Crystals that contain carbon: formation energy and density of states near the Fermi level

We report here the formation energy and density of states near the Fermi level of 9 crystals that contain carbon. Each value comes from an r2SCAN calculation run in GPAW 26.7.0.

```
crystal,structure,formation energy (eV/atom),DOS within 0.2 eV of the Fermi level (states/eV per atom)
ZrTiC,R3m,-0.73,0.57
Nb3V2CN4,Amm2,-1.06,0.41
HfTa2W2C5,Imm2,-0.44,0.39
Si5C3,Cmm2,0.51,0.33
TiMoC2,R-3m,-0.57,0.32
NbSi3C4,P3m1,-0.12,0.30
Ge3C,P6_3mc,0.57,0.13
Hf4TiC5,Immm,-1.08,0.12
ScBC,P6_3/mmc,-0.70,0.12
```

Among these crystals, Ge3C has the highest formation energy (0.57 eV/atom), while Hf4TiC5 has the lowest (−1.08 eV/atom). In this table, the density of states near the Fermi level and the formation energy show no clear relation to each other.